### Table: formation energy and Fermi velocity for crystals that contain cadmium

The table below lists the formation energy and Fermi velocity of 6 crystals that contain cadmium, which I calculated with optB88-vdW in SIESTA. The column with the mean atomic mass needs no calculation, since the formula already fixes it.

| crystal | mean atomic mass (u) | formation energy (eV/atom) | mean Fermi velocity (×10⁵ m/s) |
|---|---|---|---|
| CdCu (CsCl type) | 87.98 | 0.060 | 14.180 |
| CdAg2 (Immm) | 109.38 | -0.056 | 13.359 |
| Cd2Pd (I4/mmm) | 110.41 | -0.310 | 10.186 |
| CdSnTe2 (P4mm) | 121.58 | -0.077 | 4.447 |
| LaCd (CsCl type) | 125.66 | -0.343 | 3.330 |
| LuCdSn (half-Heusler) | 135.36 | -0.112 | 5.855 |

On the whole, crystals with a higher Fermi velocity have a lower mean atomic mass, though the rule is not strict. Compare LuCdSn and CdSnTe2. The Fermi velocity is 5.855 ×10⁵ m/s for LuCdSn and 4.447 ×10⁵ m/s for CdSnTe2, the mean atomic mass 135.36 u and 121.58 u. Here the crystal with the higher Fermi velocity has the higher mean atomic mass, contrary to the trend. Of the crystals in the table, CdCu has the highest Fermi velocity (14.180 ×10⁵ m/s) and LaCd the lowest (3.330 ×10⁵ m/s).